Distance to the site's neighbours and maximum gap near the Fermi level of arsenic-doped crystals

Below are the distance to the site's neighbours and maximum gap near the Fermi level of 12 arsenic-doped crystals, all computed with r2SCAN+D3(BJ) using VASP 6.6.1.

| crystal | crystal structure | defect | mean distance to neighbours (Å) | max. gap near the Fermi level (eV) |
|---|---|---|---|---|
| Sb4Te5Se | P2/m | As-doped, cell of 40 atoms | 2.95 | 0.2 |
| ZrSnSe2S2 | P3m1 | As-doped, cell of 24 atoms | 2.67 | 0.3 |
| In2TeSe | R3m | As-doped, cell of 28 atoms | 2.63 | 0.3 |
| Sn4SeS7 | P3m1 | As-doped, cell of 36 atoms | 2.66 | 0.4 |
| HfSe2 | CdI2 type | As-doped, cell of 27 atoms | 2.63 | 0.6 |
| WSeS | P3m1 | As-doped, cell of 36 atoms | 2.54 | 0.6 |
| Al2SeS | P3m1 | As-doped, cell of 48 atoms | 2.40 | 0.8 |
| SnS2 | CdI2 type | As-doped, cell of 27 atoms | 2.66 | 1.1 |
| Sb2S3 | C2/m | As-doped, cell of 30 atoms | 2.68 | 1.2 |
| Ga4Se3S | Pm | As-doped, cell of 32 atoms | 2.39 | 1.2 |
| Ga2SeS | R3m | As-doped, cell of 32 atoms | 2.39 | 1.3 |
| Pd3P2S8 | P-3m1 | As-doped, cell of 26 atoms | 2.20 | 1.6 |

As-doped Sb4Te5Se has the largest distance to the site's neighbours in the table, 2.95 Å, and As-doped Pd3P2S8 the smallest distance to the site's neighbours, 2.20 Å. In most cases, a crystal with a larger distance to the site's neighbours has a smaller maximum gap near the Fermi level. Not all crystals follow this. As-doped Sb2S3 has a larger distance to the site's neighbours than As-doped In2TeSe (2.68 Å against 2.63 Å) but a larger maximum gap near the Fermi level (1.2 eV against 0.3 eV).